# Shear modulus and mean nearest-neighbour distance in a set of crystals of three elements

The table below lists the shear modulus and mean nearest-neighbour distance of 10 crystals of three elements, all calculated with SevenNet-0 in SevenNet.

| crystal | structure | shear modulus (GPa) | mean nearest-neighbour distance (Å) |
|---|---|---|---|
| Co4NiSi10 | R-3m | 14.5 | 2.311 |
| TiCo2Sn | Heusler | 15.0 | 2.637 |
| Na3InO2 | Pmmm | 19.1 | 2.290 |
| Ca4Te3Se | Pm-3m | 21.9 | 3.155 |
| RbMgF3 | cubic perovskite | 37.9 | 2.236 |
| TaNb4N5 | R-3m | 42.5 | 2.183 |
| Ta2NbSi6 | C222 | 63.7 | 2.583 |
| Ni3SeO6 | R3 | 68.9 | 1.908 |
| Hf3NbO8 | Cmmm | 97.5 | 2.193 |
| Ti3CrN4 | C2/m | 102.9 | 2.089 |

When we compare the mean nearest-neighbour distance with the shear modulus, we see that a larger mean nearest-neighbour distance usually comes with a lower shear modulus. This does not hold for Ca4Te3Se and Co4NiSi10, though: the mean nearest-neighbour distance of Ca4Te3Se is larger (3.155 Å compared with 2.311 Å), yet its shear modulus is higher than that of Co4NiSi10 (21.9 GPa compared with 14.5 GPa). Looking at the shear modulus, the two ends are Ti3CrN4 (102.9 GPa) and Co4NiSi10 (14.5 GPa).